For 19 crystals of space group P3m1, we calculated the density, mean nearest-neighbour distance and density of states near the Fermi level with rSCAN, running VASP 6.6.1. Here is what came out. The mean atomic mass needs no calculation, since the formula fixes it.

| crystal | density (g/cm³) | mean nearest-neighbour distance (Å) | DOS within 0.2 eV of the Fermi level (states/eV per atom) | mean atomic mass (u) |
|---|---|---|---|---|
| AlWN2 | 9.02 | 1.89 | 0.65 | 60 |
| MoSi3C4 | 4.34 | 1.90 | 0.16 | 29 |
| WSi3C4 | 6.01 | 1.90 | 0.22 | 40 |
| AlMoN2 | 5.65 | 1.90 | 0.73 | 38 |
| CaGeCO | 3.42 | 2.05 | 0.93 | 35 |
| NbCr2MoN4 | 7.85 | 2.08 | 0.49 | 44 |
| NbRuCN | 8.46 | 2.09 | 0.60 | 55 |
| NbCrCN | 7.23 | 2.10 | 0.49 | 43 |
| NbWCN | 11.68 | 2.20 | 0.24 | 76 |
| NbMoCN | 8.28 | 2.20 | 0.30 | 54 |
| HfMoCN | 11.24 | 2.21 | 0.36 | 75 |
| HfWCN | 14.48 | 2.21 | 0.37 | 97 |
| NbMoSiC | 7.17 | 2.30 | 0.69 | 57 |
| ZrHfCN | 9.73 | 2.32 | 0.36 | 74 |
| AlBSbAs | 4.63 | 2.33 | 0.18 | 59 |
| CoCuSnBi | 10.00 | 2.57 | 0.59 | 113 |
| NiCuSnBi | 9.80 | 2.58 | 0.41 | 112 |
| In2NiPd | 8.95 | 2.61 | 0.60 | 99 |
| SiSn2Pb5 | 7.27 | 2.85 | 0.22 | 163 |

- On the whole, the mean nearest-neighbour distance follows the mean atomic mass upward, although some crystals may not fit the trend.
- AlWN2 and NbCrCN go against this. The mean atomic mass of AlWN2 is higher (60 u versus 43 u), but its mean nearest-neighbour distance, 1.89 Å, is smaller than the 2.10 Å of NbCrCN.
- With a mean atomic mass of 60 u for AlWN2 and 59 u for AlBSbAs, the two are close, yet the mean nearest-neighbour distance is 1.89 Å for AlWN2 and 2.33 Å for AlBSbAs.